Calculations with Stillinger-Weber in LAMMPS gave elastic constant C33, elastic constant C44 and elastic constant C13 for 14 crystals that contain mercury, as tabulated below.

```
crystal	C33 (GPa)	C44 (GPa)	C13 (GPa)
CdHg4Te5 (I-4m2)	57.85	18.6	35
Hg4Te2SeS (P-42m)	66.59	20.9	41
Cd3Hg2Te5 (R3m)	70.37	15.8	28
Cd3Hg2Te3Se2 (R3m)	78.19	17.9	30
Cd5HgTe4Se2 (P3m1)	78.74	19.2	29
Cd4Hg2Te3Se3 (P3m1)	81.68	19.4	30
ZnHg3Se4 (P3m1)	82.58	16.5	38
Hg8Te2Se3S3 (P3m1)	85.15	17.0	39
Zn3HgSe4 (P-4m2)	85.45	26.4	46
Zn2HgTeSe2 (P3m1)	89.90	18.5	40
ZnHg6S7 (I-4m2)	94.26	22.7	58
CdHg3Se2S2 (P3m1)	97.22	21.8	40
Hg3SeS2 (R3)	98.13	20.1	44
Zn3HgS4 (P3m1)	123.76	21.2	64
```

At the top of the elastic constant C44 range is Zn3HgSe4 with 26.4 GPa. At the bottom is Cd3Hg2Te5 with 15.8 GPa. Crystals with a higher elastic constant C44 mostly have a higher elastic constant C13 as well. Cd5HgTe4Se2 and ZnHg3Se4 do not fit this pattern. Elastic constant C44 is higher for Cd5HgTe4Se2 (19.2 GPa against 16.5 GPa), while its elastic constant C13 is lower (29 GPa against 38 GPa).